Below are 11 crystals of three elements. For each one, unnamed-code calculations at the PBE level give the maximum atomic spin moment, density and formation energy shown.

```json
[
  {"crystal": "V5Mn5Si6", "structure": "P31m", "max. spin moment of an atom (μB)": 2.13, "density (g/cm³)": 5.80, "formation energy (eV/atom)": -0.4443},
  {"crystal": "Fe4Co3Pt", "structure": "P4/mmm", "max. spin moment of an atom (μB)": 2.83, "density (g/cm³)": 10.11, "formation energy (eV/atom)": -0.0519},
  {"crystal": "Fe3CoNi8", "structure": "P2/m", "max. spin moment of an atom (μB)": 2.90, "density (g/cm³)": 8.66, "formation energy (eV/atom)": -0.0838},
  {"crystal": "GdGeSn", "structure": "I-4m2", "max. spin moment of an atom (μB)": 6.98, "density (g/cm³)": 7.43, "formation energy (eV/atom)": -0.4603},
  {"crystal": "MnCdSe2", "structure": "I4_1/amd", "max. spin moment of an atom (μB)": 4.26, "density (g/cm³)": 6.21, "formation energy (eV/atom)": -0.4158},
  {"crystal": "Ti3InO6", "structure": "R3", "max. spin moment of an atom (μB)": 0.71, "density (g/cm³)": 5.18, "formation energy (eV/atom)": -2.4546},
  {"crystal": "CoNiPt", "structure": "P3m1", "max. spin moment of an atom (μB)": 1.90, "density (g/cm³)": 13.47, "formation energy (eV/atom)": 0.0001},
  {"crystal": "TiTaO4", "structure": "P2_1/c", "max. spin moment of an atom (μB)": 0.50, "density (g/cm³)": 7.06, "formation energy (eV/atom)": -2.8464},
  {"crystal": "Nb3AlCo8", "structure": "R3m", "max. spin moment of an atom (μB)": 0.34, "density (g/cm³)": 8.62, "formation energy (eV/atom)": -0.2001},
  {"crystal": "Mn5Pt2Re", "structure": "P4/mmm", "max. spin moment of an atom (μB)": 3.09, "density (g/cm³)": 13.48, "formation energy (eV/atom)": -0.1563},
  {"crystal": "Fe2CoPt", "structure": "Amm2", "max. spin moment of an atom (μB)": 2.83, "density (g/cm³)": 11.90, "formation energy (eV/atom)": -0.0875}
]
```

In general, a higher density goes with a higher formation energy in this table. Mn5Pt2Re and Fe4Co3Pt go against the tendency. The density of Mn5Pt2Re is higher (13.48 g/cm³, compared with 10.11 g/cm³), and still its formation energy is lower: -0.1563 eV/atom compared with -0.0519 eV/atom. The trend also fails for GdGeSn and MnCdSe2. Here GdGeSn reaches a higher density than MnCdSe2 does (7.43 g/cm³ and 6.21 g/cm³), while the formation energy of GdGeSn is lower than that of MnCdSe2 (-0.4603 eV/atom and -0.4158 eV/atom). The formation energy ranges from -2.8464 eV/atom for TiTaO4 up to 0.0001 eV/atom for CoNiPt.